# Calculated change in volume per atom and distance to the site's neighbours of point defects in crystals that contain cadmium

This table gives calculated values of change in volume per atom and distance to the site's neighbours for 13 point defects in crystals that contain cadmium. The calculations were done with PBE in VASP.

| crystal | crystal structure | defect | change in volume (%) | mean distance to neighbours (Å) |
|---|---|---|---|---|
| Zn2CdO3 | P3m1 | Mg-doped, cell of 36 atoms | −0.08 | 2.014 |
| Mg2Zn3CdO6 | P3m1 | In-doped, cell of 48 atoms | 0.72 | 2.284 |
| Cd3SeS2 | P3m1 | Mn-doped, cell of 36 atoms | −0.99 | 2.526 |
| Cd5HgTe5S | P3m1 | P-doped, cell of 36 atoms | −2.09 | 2.526 |
| ZnCd2SeS2 | P3m1 | 12.5% As | 1.06 | 2.565 |
| Mg2Cd4SeS5 | P3m1 | Ag-doped, cell of 36 atoms | 0.17 | 2.595 |
| ZnCd5Se5S | Cm | 10% Au | −1.04 | 2.605 |
| CdS | I-4m2 | Hg-doped, +2% biaxial strain in the (001) plane, cell of 32 atoms | 0.16 | 2.606 |
| CdTe | wurtzite | Al-doped, cell of 36 atoms | −0.01 | 2.708 |
| Cd4TeSe3 | P3m1 | 8.33% Sb | 1.12 | 2.786 |
| Cd2Pb2Se3S | Pm | 25% Ga | 1.12 | 2.881 |
| ZnCd3Hg2Te6 | P3m1 | 25% In | 1.49 | 2.952 |
| MgCdTe2 | P3m1 | 11.1% In | 1.10 | 2.982 |

The change in volume per atom and the distance to the site's neighbours tend to rise together in this table, although not without exception. Not every pair follows this. The distance to the site's neighbours of In-doped Mg2Zn3CdO6 (2.284 Å) is smaller than that of ZnCd5Se5S with 10% Au (2.605 Å), even though In-doped Mg2Zn3CdO6 has a larger change in volume per atom, 0.72 % against −1.04 %. Of the crystals in the table, ZnCd3Hg2Te6 with 25% In has the largest change in volume per atom, at 1.49 %, and P-doped Cd5HgTe5S has the smallest, at −2.09 %. Averaged over the 7 crystals that contain sulfur, the change in volume per atom is −0.23 %, compared with 0.72 % for the remaining crystals.